## Basal-plane phonon-limited resistivity at 300 K and c-axis product of resistivity and mean free path of crystals of space group R-3m

Listed here are 11 crystals of space group R-3m, each with its basal-plane phonon-limited resistivity at 300 K and c-axis product of resistivity and mean free path as calculated in the unnamed code at the PBEsol level.

| crystal | basal-plane phonon-limited resistivity at 300 K (μΩ cm) | c-axis product of resistivity and mean free path (×10⁻¹⁶ Ω m²) |
|---|---|---|
| Ag2Au | 2.20 | 11.1 |
| Au | 2.78 | 8.9 |
| InAg2 | 6.07 | 10.0 |
| AlNi | 7.11 | 6.7 |
| Hf2BC | 8.06 | 17.3 |
| Ru | 8.61 | 8.9 |
| Re2W3 | 13.88 | 7.5 |
| Hf3C2 | 16.37 | 28.4 |
| V2GaC | 19.91 | 11.6 |
| Y | 57.69 | 12.8 |
| Zr3Mo2 | 64.06 | 7.3 |

The largest c-axis product of resistivity and mean free path in the table belongs to Hf3C2 (28.4 ×10⁻¹⁶ Ω m²), and the smallest to AlNi (6.7 ×10⁻¹⁶ Ω m²). We could not find any clear connection between the c-axis product of resistivity and mean free path and the basal-plane phonon-limited resistivity at 300 K in these crystals.